A table of density of states near the Fermi level and work function for films that contain cadmium

For each of 11 films that contain cadmium, the table shows the density of states near the Fermi level and work function. These are calculated values (PBEsol, VASP).

\begin{tabular}{lrrrr}
\hline
crystal & crystal structure & film & DOS within 0.2 eV of the Fermi level (states/eV per atom) & work function (eV) \\
\hline
CdCuS2(11-20) & P3m1 & 3.8 Å & 0.6 & 5.83 \\
CdSnAsP(11-20) & R3m & 6.4 Å & 0.3 & 5.06 \\
CdGeTe2(100) & – & 12 Å, Cd at the surface & 0.3 & 4.67 \\
Ca3Al5Cd2Si5(11-20) & – & 10 Å, Cd at the surface & 0.5 & 4.66 \\
ZnCdPt2(110) & – & 8 Å, Cd at the surface & 0.4 & 4.65 \\
Al4CdPt(11-20) & R-3m & 8.5 Å & 0.4 & 4.25 \\
Nb3Cd2(001) & – & 8 Å, Cd at the surface & 0.9 & 4.19 \\
Zr9Tl2Cd(111) & – & 8 Å, Tl at the surface & 1.7 & 4.05 \\
Sc4CdPb(11-20) & P-6m2 & 10.0 Å & 1.4 & 3.76 \\
MgSc2V2Cd(100) & Cmmm & 7.6 Å & 1.3 & 3.41 \\
La2CdRh2(100) & P4/mbm & 3.8 Å & 0.7 & 2.75 \\
\hline
\end{tabular}

On the whole, the work function drops as the density of states near the Fermi level rises, though not in every case. Zr9Tl2Cd(111) and La2CdRh2(100) go against this. Zr9Tl2Cd(111) has the higher density of states near the Fermi level (1.7 states/eV per atom against 0.7 states/eV per atom), yet its work function is larger (4.05 eV against 2.75 eV).